# Table of density and mean nearest-neighbour distance for crystals of two elements

Using GPAW with r2SCAN, density and mean nearest-neighbour distance were calculated for 11 crystals of two elements. The table gives the results. Mean atomic masses come from the formulas, not from the calculations.

```
crystal  structure  mean atomic mass (u)  density (g/cm³)  mean nearest-neighbour distance (Å)
HfOs2     P6_3/mmc                   186            18.81                                 2.69
PbTe          Cmcm                   167             7.89                                 3.28
Y5Pb3     P6_3/mcm                   133             7.55                                 3.13
InSn3        Fm-3m                   118             7.23                                 3.28
Hf3C2     P6_3/mmc                   112            12.23                                 2.24
OsSi     CsCl type                   109            14.30                                 2.54
Ge3Sn         P3m1                    84             5.43                                 2.52
BiCl3    ReO3 type                    79             3.34                                 2.70
LaCl3        Fm-3m                    61             4.53                                 3.08
Si7C            Pm                    26             2.49                                 2.14
SiC      rock salt                    20             4.03                                 2.02
```

The density ranges from 2.49 g/cm³ for Si7C to 18.81 g/cm³ for HfOs2. The density mostly follows the mean atomic mass: the higher the one, the higher the other, with some exceptions. Compare Y5Pb3 with OsSi. The mean atomic mass of Y5Pb3 is 133 u, that of OsSi 109 u, and yet the density of Y5Pb3 (7.55 g/cm³) is lower than that of OsSi (14.30 g/cm³). Density is mean atomic mass over volume per atom. For Y5Pb3 the atoms are heavier, but the volume per atom is 29.31 Å³ against 12.68 Å³ for OsSi. This larger volume makes Y5Pb3 the less dense crystal.